**Calculated distance to the site's neighbours and maximum gap near the Fermi level for zinc-doped crystals that contain sulfur**

The table lists the distance to the site's neighbours and maximum gap near the Fermi level of 11 zinc-doped crystals that contain sulfur, calculated with PBE+D3(BJ) in GPAW.

| crystal | crystal structure | defect | mean distance to neighbours (Å) | max. gap near the Fermi level (eV) |
|---|---|---|---|---|
| GaS | R-3m | Zn-doped, cell of 28 atoms | 2.3649 | 1.2 |
| Ga3InS4 | P3m1 | Zn-doped, cell of 32 atoms | 2.3668 | 1.0 |
| Ga4SeS3 | Cm | Zn-doped, cell of 32 atoms | 2.4087 | 1.0 |
| Al4TeSeS2 | P3m1 | Zn-doped, cell of 32 atoms | 2.4235 | 0.7 |
| Ga8Se5S3 | P3m1 | Zn-doped, cell of 48 atoms | 2.4287 | 0.5 |
| GaInS2 | R3m | Zn-doped, cell of 28 atoms | 2.4331 | 0.8 |
| Ga8Te3Se4S | P3m1 | Zn-doped, cell of 48 atoms | 2.4362 | 0.3 |
| Ga4TeSe2S | P3m1 | Zn-doped, cell of 32 atoms | 2.4459 | 0.3 |
| GaInSeS | R3m | Zn-doped, cell of 28 atoms | 2.4462 | 0.5 |
| GaIn3Se3S | P3m1 | Zn-doped, cell of 32 atoms | 2.5154 | 0.4 |
| In4TeSe2S | P3m1 | Zn-doped, cell of 32 atoms | 2.5311 | 0.4 |

As a rule, the distance to the site's neighbours falls as the maximum gap near the Fermi level rises, although individual crystals deviate. Zn-doped GaInSeS is an exception to this: its maximum gap near the Fermi level is larger than that of Zn-doped Ga8Te3Se4S (0.5 eV against 0.3 eV), yet its distance to the site's neighbours is larger (2.4462 Å against 2.4362 Å). Crystals that contain selenium, 8 in total, average 0.5 eV in maximum gap near the Fermi level, compared with 1.0 eV for the remaining ones.